### Mean nearest-neighbour distance and bulk modulus of crystals of space group Pm-3m

12 crystals of space group Pm-3m listed. Their mean nearest-neighbour distance and bulk modulus were calculated with PBE, run in VASP.

```json
[
  {"crystal": "TcN", "mean nearest-neighbour distance (Å)": 2.0157, "bulk modulus (GPa)": 327.5},
  {"crystal": "Si3GeC4", "mean nearest-neighbour distance (Å)": 2.0742, "bulk modulus (GPa)": 213.9},
  {"crystal": "ZrRu3C", "mean nearest-neighbour distance (Å)": 2.2145, "bulk modulus (GPa)": 261.8},
  {"crystal": "ScIn3N4", "mean nearest-neighbour distance (Å)": 2.3340, "bulk modulus (GPa)": 167.3},
  {"crystal": "SbO", "mean nearest-neighbour distance (Å)": 2.3349, "bulk modulus (GPa)": 107.3},
  {"crystal": "ZnCd3O4", "mean nearest-neighbour distance (Å)": 2.3484, "bulk modulus (GPa)": 133.1},
  {"crystal": "Sc3SnC", "mean nearest-neighbour distance (Å)": 2.4553, "bulk modulus (GPa)": 101.8},
  {"crystal": "Sc3TlB", "mean nearest-neighbour distance (Å)": 2.5398, "bulk modulus (GPa)": 76.7},
  {"crystal": "Sc4Se3N", "mean nearest-neighbour distance (Å)": 2.6424, "bulk modulus (GPa)": 96.8},
  {"crystal": "Na8S3O", "mean nearest-neighbour distance (Å)": 2.6551, "bulk modulus (GPa)": 30.2},
  {"crystal": "La3PbC", "mean nearest-neighbour distance (Å)": 2.8381, "bulk modulus (GPa)": 60.0},
  {"crystal": "Na4ICl3", "mean nearest-neighbour distance (Å)": 2.9755, "bulk modulus (GPa)": 21.0}
]
```

Bulk modulus and mean nearest-neighbour distance tend to move in opposite directions here. There are exceptions. Compare ZrRu3C and Si3GeC4. ZrRu3C has the higher bulk modulus, 261.8 GPa against 213.9 GPa. But its mean nearest-neighbour distance is larger, 2.2145 Å against 2.0742 Å. Largest value of mean nearest-neighbour distance is for Na4ICl3 (2.9755 Å). Smallest is for TcN (2.0157 Å).